For 7 crystals that contain sulfur, I give the band gap and effective hole mass below. These are calculated values, obtained with PBE+D3 as implemented in SIESTA. All calculations start from structures relaxed with PBE+D3(BJ). PBE+D3 usually gives band gaps smaller than those measured.

| crystal | structure | band gap (eV) | hole mass (mₑ) |
|---|---|---|---|
| Al8Se5S3 | Pm | 1.171 | 0.478 |
| Ga6SeS5 | Cm | 1.373 | 0.358 |
| Ga8Te3Se3S2 | Pm | 0.590 | 0.224 |
| Ga3In9TeSe6S5 | P31m | 0.634 | 0.213 |
| GaIn3TeSe2S | P31m | 0.433 | 0.170 |
| Bi2Sb2TeSe4S | Pm | 0.309 | 0.158 |
| Sb2Te2S | R3m | 0.430 | 0.150 |

Of all entries, Al8Se5S3 shows the largest effective hole mass, 0.478 mₑ. At the other end is Sb2Te2S, with 0.150 mₑ. On the whole, the band gap follows the effective hole mass: a larger effective hole mass mostly comes with a larger band gap. I note an exception in Al8Se5S3 and Ga6SeS5. The effective hole mass is 0.478 mₑ for Al8Se5S3 and 0.358 mₑ for Ga6SeS5, and the band gap is 1.171 eV and 1.373 eV, so the band gap of Al8Se5S3 is smaller.